Density of states near the Fermi level, substitution energy and change in volume per atom of point defects in crystals that contain hafnium

Listed below are 6 point defects in crystals that contain hafnium together with their density of states near the Fermi level, substitution energy and change in volume per atom, each obtained from an r2SCAN+D3(BJ)-ATM calculation in the unnamed plane-wave code.

| crystal | crystal structure | defect | DOS within 0.4 eV of the Fermi level (states/eV per atom) | substitution energy (eV) | change in volume (%) |
|---|---|---|---|---|---|
| Hf5Te4 | I4/m | I-doped, cell of 27 atoms | 0.52 | 0.912 | −0.1 |
| Hf3Te2S4 | P3m1 | Zr-doped, cell of 36 atoms | 0.20 | −0.038 | 0.1 |
| HfTaC2 | R-3m | B-doped, cell of 28 atoms | 0.25 | 0.588 | 0.7 |
| Hf4CN2 | I-4m2 | Sn-doped, cell of 35 atoms | 0.40 | 3.854 | 1.0 |
| Hf4InN3 | P6_3/mmc | P-doped, cell of 48 atoms | 0.23 | 2.696 | 1.9 |
| HfB2 | P6/mmm | Al-doped, cell of 54 atoms | 0.09 | 3.808 | 2.1 |

Crystals with a higher substitution energy tend, on the whole, to have a larger change in volume per atom as well. An exception is I-doped Hf5Te4 compared with Zr-doped Hf3Te2S4: although the substitution energy of I-doped Hf5Te4 is higher (0.912 eV against −0.038 eV), its change in volume per atom is smaller (−0.1 % against 0.1 %).

Comparing Sn-doped Hf4CN2 with Al-doped HfB2 shows that similar substitution energies (3.854 eV, 3.808 eV) can coexist with quite different changes in volume per atom (1.0 %, 2.1 %). At 2.1 %, the change in volume per atom of Al-doped HfB2 exceeds that of every other entry, and at −0.1 %, the change in volume per atom of I-doped Hf5Te4 is below all the rest. Each defect is neutral, and the energies given correspond to exchange of atoms with the pure elements.